Work function, density of states near the Fermi level, mean nearest-neighbour distance and surface energy of films with (010) faces that contain silicon

The table lists the work function, density of states near the Fermi level, mean nearest-neighbour distance and surface energy of 12 films with (010) faces that contain silicon. We calculate all values with r2SCAN in the unnamed code.

| crystal | crystal structure | film | work function (eV) | DOS within 0.2 eV of the Fermi level (states/eV per atom) | mean nearest-neighbour distance (Å) | surface energy (J/m²) |
|---|---|---|---|---|---|---|
| SiSn2Pb(010) | P2_1/m | 8.9 Å | 4.6 | 0.325 | 2.6682 | 0.695 |
| Ti2SiGe(010) | C2/m | 3.7 Å | 3.9 | 1.048 | 2.6105 | 1.675 |
| Sc2Pt3Si2(010) | Pbam | 4.3 Å | 3.8 | 0.591 | 2.5155 | 1.877 |
| ZrTiSi2(010) | Pmc2_1 | 10.3 Å | 3.8 | 0.660 | 2.5147 | 2.398 |
| TiSi(010) | Pnma | 3.6 Å | 4.3 | 0.639 | 2.4750 | 2.044 |
| TiVSi4(010) | Amm2 | 8.7 Å | 4.5 | 0.525 | 2.4459 | 1.877 |
| TiPtSi2(010) | Pmc2_1 | 9.4 Å | 4.8 | 0.487 | 2.4001 | 1.369 |
| NiPt3Si4(010) | P2_1/m | 8.8 Å | 5.0 | 0.337 | 2.3285 | 1.651 |
| NiPdSi2(010) | Pmc2_1 | 11.9 Å | 4.3 | 0.432 | 2.3262 | 1.901 |
| HfCoNiSi2(010) | C2/m | 7.4 Å | 4.7 | 0.835 | 2.3140 | 2.586 |
| VCoSi(010) | Pnma | 5.3 Å | 4.7 | 1.274 | 2.2702 | 3.189 |
| CoNiSi2(010) | Pmc2_1 | 11.5 Å | 4.2 | 0.405 | 2.2340 | 3.259 |

Of all the crystals here, SiSn2Pb(010) shows the largest mean nearest-neighbour distance, at 2.6682 Å, while CoNiSi2(010) shows the smallest mean nearest-neighbour distance, at 2.2340 Å. Most crystals follow one pattern here: the larger the mean nearest-neighbour distance, the lower the surface energy. Compared with NiPt3Si4(010), ZrTiSi2(010) goes against the trend. It has a larger mean nearest-neighbour distance, 2.5147 Å instead of 2.3285 Å, and still its surface energy of 2.398 J/m² is higher than the 1.651 J/m² of NiPt3Si4(010).